# Band gap and maximum atomic spin moment for crystals that contain chromium

The table below gives calculated band gap and maximum atomic spin moment for 10 crystals that contain chromium, obtained with HSE03 as implemented in VASP. The crystal structures had been relaxed beforehand with PBEsol, not with the method used for these calculations. Mean atomic mass depends only on the formula, so it is listed as given rather than computed.

\begin{tabular}{lrrr}
\hline
crystal & band gap (eV) & mean atomic mass (u) & max. spin moment of an atom (μB) \\
\hline
CrAuTe2 (P-3m1) & 0.00 & 126 & 3.66 \\
CrAgTe2 (P-3m1) & 0.00 & 104 & 3.56 \\
LiCrTe2 (P-3m1) & 0.00 & 79 & 3.39 \\
Hf4Cr3N7 (C2/m) & 0.00 & 69 & 3.28 \\
TaCrO4 (I4\_1md) & 3.42 & 49 & 2.88 \\
Cr2CdS4 (spinel) & 1.64 & 49 & 3.04 \\
Zr4Cr3N7 (C2/m) & 0.00 & 44 & 3.30 \\
NaCrS2 (P-3m1) & 2.16 & 35 & 3.09 \\
Ti4Cr3N7 (C2/m) & 0.00 & 32 & 2.74 \\
LiCrO2 (R-3m) & 3.80 & 23 & 2.87 \\
\hline
\end{tabular}

- The largest maximum atomic spin moment in the table belongs to CrAuTe2 (3.66 μB), and the smallest to Ti4Cr3N7 (2.74 μB).
- Sorting the table by maximum atomic spin moment shows that the mean atomic mass is mostly higher where the maximum atomic spin moment is larger, though not in every case.
- One counter-example is NaCrS2, whose maximum atomic spin moment of 3.09 μB is larger than the 2.88 μB of TaCrO4. Even so, its mean atomic mass is lower, at 35 u compared with 49 u.